Crystals that contain nitrogen: formation energy, mean nearest-neighbour distance and effective electron mass

For this exercise I calculated the formation energy, mean nearest-neighbour distance and effective electron mass of 10 crystals that contain nitrogen with PBE, running CP2K 2026.2, and collected the results in the table below. Unlike the other columns, the mean atomic mass needs no calculation beyond the formula.

| crystal | structure | formation energy (eV/atom) | mean nearest-neighbour distance (Å) | electron mass (mₑ) | mean atomic mass (u) |
|---|---|---|---|---|---|
| SiGeN2O | P2_1 | -1.0304 | 1.71 | 0.43 | 28.95 |
| Hf5SiN8 | I-4 | -1.4491 | 1.93 | 1.48 | 73.76 |
| AlGa2N3 | Cm | -0.8084 | 1.93 | 0.20 | 34.74 |
| Ge3N4 | Fd-3m | 0.0977 | 1.96 | 0.16 | 39.13 |
| AlGa3In4N8 | Pm | -0.2691 | 2.01 | 0.08 | 50.47 |
| Y2ScAl2N5 | R3m | -1.3259 | 2.03 | 0.30 | 34.68 |
| YGaN2 | P3m1 | -0.8677 | 2.05 | 0.13 | 46.66 |
| Sc3AlInN5 | C2/c | -1.3073 | 2.17 | 0.64 | 34.67 |
| Y3Ga2InN6 | Cm | -0.7989 | 2.21 | 0.18 | 50.42 |
| YScInN3 | Imm2 | -1.1166 | 2.31 | 0.40 | 48.45 |

Among these crystals, knowing the mean nearest-neighbour distance tells me little about the mean atomic mass. No crystal in the table has a mean nearest-neighbour distance above that of YScInN3 (2.31 Å) or below that of SiGeN2O (1.71 Å).